The table below lists the surface energy, mean nearest-neighbour distance, band gap and electron affinity of 11 films with (001) faces, calculated at the PBEsol level with the unnamed plane-wave code.

\begin{tabular}{lrrrrrr}
\hline
crystal & crystal structure & film & surface energy (J/m²) & mean nearest-neighbour distance (Å) & band gap (eV) & electron affinity (eV) \\
\hline
PtI2(001) & P2\_1/c & 13.6 Å & 0.46 & 2.598 & 0.61 & 5.2 \\
WPbS4(001) & I4\_1/a & 3.9 Å & 0.15 & 2.314 & 1.07 & 4.9 \\
CaC2(001) & I4/mmm & 12.7 Å & 0.72 & 1.677 & 1.42 & 4.6 \\
ZrSeO(001) & P2\_13 & 8.7 Å & 1.22 & 2.202 & 1.42 & 3.2 \\
BaO(001) & rock salt & 13.7 Å & 0.36 & 2.619 & 2.02 & 1.1 \\
CaS(001) & rock salt & 8.5 Å & 0.50 & 2.784 & 2.36 & 2.5 \\
HfTiO4(001) & C2/m & 21.6 Å & 1.47 & 1.927 & 2.61 & 3.6 \\
Li2O(001) & Pnma & 14.6 Å & 0.68 & 1.909 & 2.76 & 1.1 \\
TaGaO4(001) & P2/c & 7.4 Å & 1.54 & 1.896 & 2.89 & 3.9 \\
LiBr(001) & rock salt & 13.5 Å & 0.15 & 2.646 & 4.92 & 1.7 \\
KF(001) & rock salt & 15.9 Å & 0.19 & 2.632 & 5.37 & 0.7 \\
\hline
\end{tabular}

Across the table, the electron affinity generally runs opposite to the band gap: where the band gap is larger, the electron affinity is usually smaller. For TaGaO4(001) and BaO(001) the tendency does not hold. With 2.89 eV, the band gap of TaGaO4(001) is larger than the 2.02 eV of BaO(001), yet its electron affinity, 3.9 eV, is larger than 1.1 eV. The band gap ranges from 0.61 eV for PtI2(001) to 5.37 eV for KF(001).